Listed below are the mean nearest-neighbour distance, surface energy and work function of 10 films with (110) faces that contain boron. The numbers come from calculations with PBEsol as the method and VASP 6.6.1 as the code.

| crystal | crystal structure | film | mean nearest-neighbour distance (Å) | surface energy (J/m²) | work function (eV) |
|---|---|---|---|---|---|
| BSb(110) | zinc blende | 5.5 Å | 2.2401 | 1.401 | 5.11 |
| BSi2As(110) | I-42d | 9.0 Å | 2.0565 | 1.642 | 4.59 |
| FeCoB(110) | Fmmm | 5.3 Å | 2.0286 | 3.050 | 4.54 |
| FeCoNi2B2(110) | Fmm2 | 5.4 Å | 2.0148 | 2.902 | 4.71 |
| WB(110) | I4_1/amd | 6.6 Å | 2.0077 | 2.680 | 4.71 |
| SrB6(110) | Pm-3m | 14.8 Å | 1.8767 | 3.053 | 4.93 |
| NdB6(110) | Pm-3m | 5.8 Å | 1.8530 | 2.936 | 5.03 |
| CaB6(110) | Pm-3m | 14.6 Å | 1.8479 | 3.113 | 5.13 |
| MnCoB4(110) | Pmm2 | 9.4 Å | 1.8243 | 2.650 | 5.26 |
| CrB4(110) | Immm | 7.3 Å | 1.7682 | 2.686 | 5.30 |

The work function and the mean nearest-neighbour distance move mostly in opposite directions: a larger work function usually goes with a smaller mean nearest-neighbour distance. The tendency does not hold for BSb(110) compared with WB(110). With 5.11 eV its work function is larger than the 4.71 eV of WB(110), while its mean nearest-neighbour distance of 2.2401 Å is larger than 2.0077 Å. The work function spans from 4.54 eV for FeCoB(110) to 5.30 eV for CrB4(110).